# Calculated density of states near the Fermi level and work function of films that contain silicon

The 13 films that contain silicon in the following table are characterised by their density of states near the Fermi level and work function, each value being the result of a calculation with LDA in GPAW 26.7.0. The geometries on which these values rest were obtained earlier by relaxation with PBEsol.

| crystal | crystal structure | film | DOS within 0.2 eV of the Fermi level (states/eV per atom) | work function (eV) |
|---|---|---|---|---|
| NiPtSi2(100) | Pmn2_1 | 7.0 Å | 0.406 | 5.095 |
| BaSi2(11-20) | P6/mmm | 4.1 Å | 0.392 | 3.519 |
| CaSi(100) | Cmcm | 13.5 Å | 0.525 | 3.611 |
| TiWSi2Ge2(100) | C2 | 4.2 Å | 0.601 | 4.868 |
| PtSi(100) | Pnma | 8.4 Å | 0.356 | 5.177 |
| TiSi(100) | Cmmm | 7.2 Å | 0.696 | 4.142 |
| HfSi(001) | – | 8 Å, Hf at the surface | 0.811 | 4.264 |
| Si2GeC(11-20) | P3m1 | 3.4 Å | 0.103 | 4.696 |
| Pt2SiGe(100) | Pmn2_1 | 7.3 Å | 0.402 | 5.054 |
| ZrCo2Si2(100) | I4/mmm | 7.4 Å | 1.015 | 4.754 |
| NbSiC2(11-20) | R3m | 8.0 Å | 0.300 | 4.338 |
| Sr2Ca3Si5(100) | – | 11 Å, Sr at the surface | 0.530 | 3.348 |
| Pd2SiGe(100) | P2_1 | 14.8 Å | 0.350 | 4.832 |

Of the crystals listed, PtSi(100) has the largest work function, 5.177 eV, and Sr2Ca3Si5(100) the smallest, at 3.348 eV. The density of states near the Fermi level and the work function of these crystals do not appear to be related in any clear way. A mean work function of 5.109 eV is found for the 3 crystals that contain platinum, and of 4.237 eV for the rest.